### Computed values of electronic permittivity, elastic constant C33 and formation energy for crystals of space group P4/mmm

VASP calculations at the PBEsol level were carried out for 12 crystals of space group P4/mmm, and the resulting electronic permittivity, elastic constant C33 and formation energy are tabulated below.

| crystal | electronic relative permittivity | C33 (GPa) | formation energy (eV/atom) |
|---|---|---|---|
| CsN3 | 2.7 | 51.71 | -0.251 |
| Rb2PdBr4 | 3.1 | 18.91 | -1.303 |
| Li5AgSO2 | 4.2 | 124.12 | -1.414 |
| BaSrZr2O6 | 4.8 | 331.80 | -3.380 |
| Sr2TiSnO6 | 5.0 | 316.92 | -2.786 |
| Ba2TaGaO6 | 5.2 | 213.39 | -2.801 |
| Na2TaNbO6 | 5.7 | 454.83 | -2.648 |
| Ba2ZrTiO6 | 5.7 | 318.70 | -3.298 |
| Rb2TaNbO6 | 6.3 | 413.78 | -2.625 |
| BaSrTi2O6 | 6.6 | 332.39 | -3.250 |
| TaAlPb2O6 | 6.7 | 300.57 | -2.306 |
| HfTiPb2O6 | 7.5 | 334.91 | -2.506 |

Where the elastic constant C33 is higher, the electronic permittivity is, as a rule, higher too. Against this trend, the electronic permittivity of Na2TaNbO6 (5.7) is lower than that of TaAlPb2O6 (6.7), even though the elastic constant C33 of Na2TaNbO6 (454.83 GPa) is higher than that of TaAlPb2O6 (300.57 GPa). The elastic constant C33 ranges from 18.91 GPa for Rb2PdBr4 to 454.83 GPa for Na2TaNbO6.